### Ionisation energy and minimum direct gap for a set of films with (010) faces that contain tin

The table lists ionisation energy and minimum direct gap for 10 films with (010) faces that contain tin, calculated with PBEsol in Quantum ESPRESSO.

| crystal | crystal structure | film | ionisation energy (eV) | minimum direct gap (eV) |
|---|---|---|---|---|
| BaSnO2(010) | P2_1/c | 16.4 Å | 3.5 | 1.722 |
| Si3Sn(010) | Fmm2 | 14.4 Å, H-capped | 4.3 | 0.552 |
| BaSn2PbS4(010) | C2/m | 4.2 Å | 4.4 | 1.980 |
| Sn2TeS(010) | Cm | 8.5 Å | 4.5 | 0.736 |
| Si2GeSnC2(010) | Cm | 6.9 Å | 4.8 | 0.457 |
| SiGeSn(010) | Cm | 4.2 Å, H-capped | 4.9 | 1.907 |
| Si3Ge3SnC(010) | Cm | 3.8 Å | 5.0 | 0.836 |
| TlSn2SbO6(010) | Amm2 | 8.6 Å | 5.3 | 1.686 |
| Cd2SnO4(010) | Pbam | 9.9 Å | 6.0 | 0.680 |
| TiSnO4(010) | Cmmm | 13.3 Å | 7.3 | 1.859 |

No clear relation between ionisation energy and minimum direct gap is seen in this table. BaSn2PbS4(010) has the largest minimum direct gap, at 1.980 eV. Si2GeSnC2(010) has the smallest, at 0.457 eV.